# Crystals that contain germanium and their calculated maximum atomic spin moments

The following table gives calculated values of maximum atomic spin moments for 10 crystals that contain germanium. The calculations were carried out in the unnamed code at the r2SCAN level. As a preliminary step, the crystal structures had been relaxed with PBEsol, and these structures were then used unchanged. The mean atomic mass in the table is not a result of the calculations but follows directly from the chemical formula.

```
crystal              max. spin moment of an atom (μB)  mean atomic mass (u)
TiNbGe2O8 (C222)                                0.399                  34.5
Ru2Ge3SnO9 (P4/mmm)                             1.067                  45.5
Co5Si3Ge2 (C2/m)                                0.928                  52.4
YMn2GeC (Cmcm)                                  1.716                  56.7
Mn2GaCo4Ge (R-3m)                               3.005                  61.0
FeGe (P2_13)                                    1.716                  64.2
Mn2IrGe (F-43m)                                 3.317                  93.7
V2Pd3PtGe2 (Pm)                                 1.718                  95.2
La2Mn3Ir3Ge4 (P2/m)                             3.134                 109.2
FeNi3Ir3Ge (P4mm)                               3.175                 110.2
```

A general tendency emerges from the data, in that a higher mean atomic mass is usually found in crystals with a larger maximum atomic spin moment. Not all crystals follow the trend, as Mn2IrGe and La2Mn3Ir3Ge4 show. The maximum atomic spin moment is larger for Mn2IrGe (3.317 μB versus 3.134 μB), but the mean atomic mass of Mn2IrGe, 93.7 u, is lower than that of La2Mn3Ir3Ge4, 109.2 u. The calculated maximum atomic spin moment reaches its largest value for Mn2IrGe, namely 3.317 μB, and its smallest for TiNbGe2O8, namely 0.399 μB. The comparison of YMn2GeC with V2Pd3PtGe2 shows that a similar maximum atomic spin moment (1.716 μB and 1.718 μB) can go along with a distinctly different mean atomic mass (56.7 u and 95.2 u). Splitting the table into the 3 crystals that contain iridium and the rest, we obtain mean maximum atomic spin moment values of 3.209 μB and 1.507 μB, respectively.